## Summary of mean nearest-neighbour distance, layer spacing and interlayer binding energy in sheets that contain bismuth

PET-OMat-S+D3(BJ) calculations in UPET 0.3.1 give the mean nearest-neighbour distance, layer spacing and interlayer binding energy shown below for 8 sheets that contain bismuth.

```json
[
  {"crystal": "Bi2Te3", "form": "parallel, Te over Te", "mean nearest-neighbour distance (Å)": 3.0913, "layer spacing (Å)": 11.27, "binding energy of the two layers (J/m²)": 0.20},
  {"crystal": "MnBi2Te4", "form": "parallel, Te over a deeper Te", "mean nearest-neighbour distance (Å)": 2.9759, "layer spacing (Å)": 13.45, "binding energy of the two layers (J/m²)": 0.41},
  {"crystal": "Bi2TeSe2", "form": "parallel, Se over Bi", "mean nearest-neighbour distance (Å)": 2.9429, "layer spacing (Å)": 9.99, "binding energy of the two layers (J/m²)": 0.32},
  {"crystal": "Bi2Se3", "form": "parallel, Se over Bi", "mean nearest-neighbour distance (Å)": 2.9013, "layer spacing (Å)": 9.69, "binding energy of the two layers (J/m²)": 0.33},
  {"crystal": "Bi2Se2S", "form": "parallel, Se over Bi", "mean nearest-neighbour distance (Å)": 2.8741, "layer spacing (Å)": 9.61, "binding energy of the two layers (J/m²)": 0.32},
  {"crystal": "BiSbSe3", "form": "turned 180°, Se over Sb", "mean nearest-neighbour distance (Å)": 2.8585, "layer spacing (Å)": 9.64, "binding energy of the two layers (J/m²)": 0.34},
  {"crystal": "BiAsTeSe2", "form": "parallel, Te over Bi", "mean nearest-neighbour distance (Å)": 2.8318, "layer spacing (Å)": 9.72, "binding energy of the two layers (J/m²)": 0.38},
  {"crystal": "Bi2S3", "form": "parallel, S over a deeper S", "mean nearest-neighbour distance (Å)": 2.7775, "layer spacing (Å)": 9.20, "binding energy of the two layers (J/m²)": 0.31}
]
```

Where the layer spacing is larger, the mean nearest-neighbour distance is usually larger too. An exception: BiAsTeSe2 has the larger layer spacing (9.72 Å against 9.61 Å for Bi2Se2S) but a smaller mean nearest-neighbour distance (2.8318 Å against 2.8741 Å). The largest mean nearest-neighbour distance belongs to Bi2Te3 (3.0913 Å), the smallest to Bi2S3 (2.7775 Å).